### Maximum zone-centre phonon frequency without LO shift and Poisson's ratio of crystals that contain palladium

Below are the maximum zone-centre phonon frequency without LO shift and Poisson's ratio for 10 crystals that contain palladium, calculated with EAM as implemented in LAMMPS 22 Jul 2025.

```
crystal    structure  max. phonon at Γ, no LO shift (cm⁻¹)  Poisson's ratio
NiPd2Pt         Pmm2                                 229.6            0.378
FeNiPdPt        P2/m                                 267.0            0.375
Fe3Pd3Pt2      P-4m2                                 233.5            0.374
Ni3PdPt4        P4mm                                 245.9            0.371
FeCoPdPt        Pmmm                                 253.8            0.369
FeNi4Pd2        C2/m                                 273.4            0.363
Fe7Pd6Pt      P4/mmm                                 242.4            0.359
Co2NiPd       P2_1/m                                 285.9            0.356
Co2NiPd         R-3m                                 307.3            0.344
Co2NiPd        P-6m2                                 298.0            0.343
```

There is a general tendency for the maximum zone-centre phonon frequency without LO shift to be lower where the Poisson's ratio is higher, with some exceptions. The trend breaks for FeNiPdPt relative to Fe7Pd6Pt, where a higher Poisson's ratio (0.375 rather than 0.359) comes with a maximum zone-centre phonon frequency without LO shift that is higher, namely 267.0 cm⁻¹ rather than 242.4 cm⁻¹. The Poisson's ratio is highest for NiPd2Pt, at 0.378, and lowest for Co2NiPd (P-6m2), at 0.343. Splitting the table, the 6 crystals that contain platinum come to a mean Poisson's ratio of 0.371, and the others to 0.351.